The table lists distance to the site's neighbours and change in volume per atom for 9 point defects in crystals that contain cadmium. All values are calculated with r2SCAN in VASP.

| crystal | crystal structure | defect | mean distance to neighbours (Å) | change in volume (%) |
|---|---|---|---|---|
| Zn2Cd4Se3S3 | P3m1 | I-doped, cell of 36 atoms | 3.016 | 3.430 |
| Cd2Hg2Te3Se | R3m | In-doped, cell of 32 atoms | 2.839 | 0.837 |
| CdSnAs2 | I-42d | Bi-doped, cell of 32 atoms | 2.780 | 1.292 |
| Zn2Cd4Se5S | P3m1 | Mg-doped, cell of 36 atoms | 2.601 | 0.757 |
| Cd2SeS | P3m1 | 5.56% Ag | 2.596 | −0.572 |
| ZnCd4Se2S3 | R3m | As-doped, cell of 30 atoms | 2.586 | 0.681 |
| Al2CdSe4 | I-4 | Au-doped, cell of 35 atoms | 2.584 | −0.498 |
| Cd3Se2S | R3 | P-doped, cell of 24 atoms | 2.513 | −0.024 |
| CdSnP2 | I-42d | Ag-doped, cell of 32 atoms | 2.492 | −0.825 |

Distance to the site's neighbours is largest for I-doped Zn2Cd4Se3S3 (3.016 Å) and smallest for Ag-doped CdSnP2 (2.492 Å). Mostly, a crystal with a larger change in volume per atom also has a larger distance to the site's neighbours. Against the trend, P-doped Cd3Se2S has a larger change in volume per atom than Cd2SeS with 5.56% Ag, −0.024 % against −0.572 %, while its distance to the site's neighbours of 2.513 Å is smaller than the 2.596 Å of Cd2SeS with 5.56% Ag.